## Crystals that contain bismuth: effective electron mass and minimum direct gap

The table lists effective electron mass and minimum direct gap for 6 crystals that contain bismuth, calculated with WC in Quantum ESPRESSO. The geometries of the crystals come from an earlier relaxation with PBE.

| crystal | structure | electron mass (mₑ) | minimum direct gap (eV) |
|---|---|---|---|
| Ta4AgBiO12 | P-1 | 3.74 | 2.56 |
| KHf2BiO6 | C2/m | 1.37 | 3.21 |
| KZr2BiO6 | C2/m | 1.30 | 3.11 |
| Ba2Bi2O5 | P2_1/c | 0.65 | 2.06 |
| BiAsO4 | Cmcm | 0.49 | 2.17 |
| Bi2Sb2Te3Se3 | Cm | 0.13 | 0.65 |

There is a general tendency for a larger effective electron mass to go with a larger minimum direct gap. The comparison of Ta4AgBiO12 with KHf2BiO6 runs against the tendency: the effective electron mass of Ta4AgBiO12 is larger (3.74 mₑ against 1.37 mₑ), whereas its minimum direct gap is smaller (2.56 eV against 3.21 eV). The effective electron mass ranges from 0.13 mₑ for Bi2Sb2Te3Se3 to 3.74 mₑ for Ta4AgBiO12.